**Crystals of space group Cm: band gaps**

For 7 crystals of space group Cm, band gaps as calculated with GLLB-SC using GPAW. Before these calculations, all structures were relaxed with rVV10. Mean atomic mass comes from the formula alone.

```
crystal        mean atomic mass (u)  band gap (eV)
HfTiGe2Te8                    116.0           0.43
Sn3Pb3Te3SeS2                 125.3           0.74
Ge3Sn3Te3SeS2                  91.7           0.93
W2MoS6                         72.9           1.42
Ge2SnPbSe3S                    92.5           1.53
Ge4Sn2Pb2SeS7                  77.9           1.82
Ge4NClF4                       41.6           4.44
```

The largest band gap belongs to Ge4NClF4 at 4.44 eV, the smallest band gap to HfTiGe2Te8 at 0.43 eV. On the whole, the higher the mean atomic mass, the smaller the band gap.

For Sn3Pb3Te3SeS2 the mean atomic mass is higher than for HfTiGe2Te8 (125.3 u, 116.0 u), but the band gap is larger (0.74 eV, 0.43 eV). Averaged over the 3 crystals that contain tellurium, band gap is 0.70 eV. The remaining crystals average 2.30 eV.